The formation energies shown in the table for 12 crystals of space group P3m1 are not measured but computed, using PBEsol as implemented in GPAW. While the other values are calculated, the mean atomic mass simply follows from the chemical formula of each crystal.

```
crystal,mean atomic mass (u),formation energy (eV/atom)
TiNbC,50.9,-0.60
Hf2Si4Ge3C3,60.3,0.08
MgCd3Sn2O6,57.9,-1.20
Al2In4Sb3As3,91.9,-0.16
MnMoH,50.6,0.01
AgInTe2,119.5,-0.16
Si4Ge7Sn,61.6,0.07
Si4Sn3C9,36.0,1.00
ZnGeO2,42.5,-1.06
CuBiS2,84.2,-0.13
SiGeSn2Pb2,125.4,0.23
MnCr2CoGe2,60.5,-0.04
```

Si4Sn3C9 stands out with a formation energy of 1.00 eV/atom, the highest in the table, while the formation energy of MgCd3Sn2O6, at −1.20 eV/atom, is the lowest. Comparing the mean atomic mass with the formation energy across the table, we find no consistent pattern connecting them.

It should be kept in mind that such calculations say nothing about whether every one of these crystals can be made. Some of them are known only on paper.